# Calculated density and band gap for crystals that contain titanium

The numbers below are calculated, not measured: density and band gap for 10 crystals that contain titanium, obtained with PBEsol+U in SIESTA. The mean atomic mass isn't a calculated result. It follows directly from the chemical formula.

| crystal | structure | mean atomic mass (u) | density (g/cm³) | band gap (eV) |
|---|---|---|---|---|
| Ba2ZrTiO6 | Pmm2 | 51 | 6.1 | 2.31 |
| PbTiO3 | R3m | 61 | 8.2 | 1.96 |
| MgTiO3 | P4mm | 24 | 3.3 | 2.87 |
| BaCaTi2O6 | Amm2 | 37 | 5.0 | 2.09 |
| Ba2HfTiO6 | P4/mmm | 60 | 7.3 | 2.21 |
| ZrHf2TiO8 | C222 | 52 | 6.4 | 3.21 |
| BaTiSO2 | P4/mmm | 50 | 5.1 | 0.86 |
| CaTiAl2O6 | I-42m | 24 | 4.1 | 1.59 |
| CaHfTiPbO6 | P-42c | 57 | 7.5 | 2.88 |
| Ti2N2O | Cmc2_1 | 28 | 2.8 | 2.20 |

For these crystals, knowing the mean atomic mass doesn't tell you much about the band gap. With a mean atomic mass of 51 u for Ba2ZrTiO6 and 50 u for BaTiSO2, the two are close in that respect, yet the band gap is quite different (2.31 eV versus 0.86 eV).